Table of mean nearest-neighbour distance and surface energy for films with (110) faces

Each row gives mean nearest-neighbour distance and surface energy for one of 16 films with (110) faces. The numbers were calculated with MACE-MPA-0, using MACE.

| crystal | crystal structure | film | mean nearest-neighbour distance (Å) | surface energy (J/m²) |
|---|---|---|---|---|
| NiPtRu2(110) | P4mm | 9.5 Å | 2.563 | 2.429 |
| NiCu2(110) | C2/m | 7.4 Å | 2.444 | 1.752 |
| MnAl2Fe(110) | P4/mmm | 4.0 Å | 2.576 | 1.684 |
| Co2RhRu(110) | P4/mmm | 7.4 Å | 2.486 | 2.424 |
| CoNiSi2(110) | Pmc2_1 | 8.2 Å | 2.262 | 1.718 |
| ZnNi2Cu(110) | Heusler | 8.1 Å | 2.481 | 1.515 |
| InN(110) | zinc blende | 8.9 Å | 2.146 | 1.294 |
| ZrTiN2(110) | P4/mmm | 6.7 Å | 2.179 | 1.347 |
| Al2CoNi(110) | P4/mmm | 8.0 Å | 2.434 | 1.791 |
| WSi2(110) | I4/mmm | 6.9 Å | 2.549 | 1.998 |
| TiMoSi4(110) | F222 | 4.0 Å | 2.526 | 1.875 |
| LaSb(110) | rock salt | 9.1 Å | 3.173 | 0.896 |
| ZnPt(110) | P4/mmm | 8.1 Å | 2.658 | 1.453 |
| Al2Cu(110) | antifluorite | 12.2 Å | 2.493 | 1.135 |
| NbAlRu2(110) | Heusler | 6.5 Å | 2.658 | 2.342 |
| TlCuSe2(110) | I-42d | 6.2 Å | 2.444 | 0.311 |

The table shows no clear link between surface energy and mean nearest-neighbour distance. Of all entries, NiPtRu2(110) has the highest surface energy, 2.429 J/m². TlCuSe2(110) has the lowest one, 0.311 J/m².